For 8 arsenic-doped crystals, distance to the site's neighbours and change in volume per atom were calculated with MACE-MPA-0+D3(BJ), using MACE 0.3.16.

| crystal | crystal structure | defect | mean distance to neighbours (Å) | change in volume (%) |
|---|---|---|---|---|
| TiC | zinc blende | As-doped, cell of 32 atoms | 2.4028 | 2.83 |
| SnS2 | I4_1/amd | As-doped, cell of 24 atoms | 2.6536 | 1.23 |
| MgS | P6_3mc | As-doped, cell of 48 atoms | 2.5263 | 1.10 |
| Zn3P2 | P4_2/nmc | As-doped, cell of 40 atoms | 2.4309 | 0.74 |
| Zr2Hf3SeS9 | Cm | As-doped, cell of 30 atoms | 2.6608 | 0.05 |
| Sb2Se3 | Pnma | As-doped, cell of 40 atoms | 2.7172 | −0.33 |
| W2SeS3 | P-3m1 | As-doped, cell of 36 atoms | 2.5679 | −0.37 |
| Ca3SnO | Pm-3m | As-doped, cell of 40 atoms | 3.3990 | −0.87 |

The distance to the site's neighbours and the change in volume per atom tend to move in opposite directions: a larger distance to the site's neighbours mostly comes with a smaller change in volume per atom. Compare As-doped SnS2 and As-doped Zn3P2: the distance to the site's neighbours is larger for As-doped SnS2 (2.6536 Å, against 2.4309 Å), but the change in volume per atom is larger (1.23 %, against 0.74 %). Of all crystals here, As-doped TiC has the largest change in volume per atom and As-doped Ca3SnO the smallest.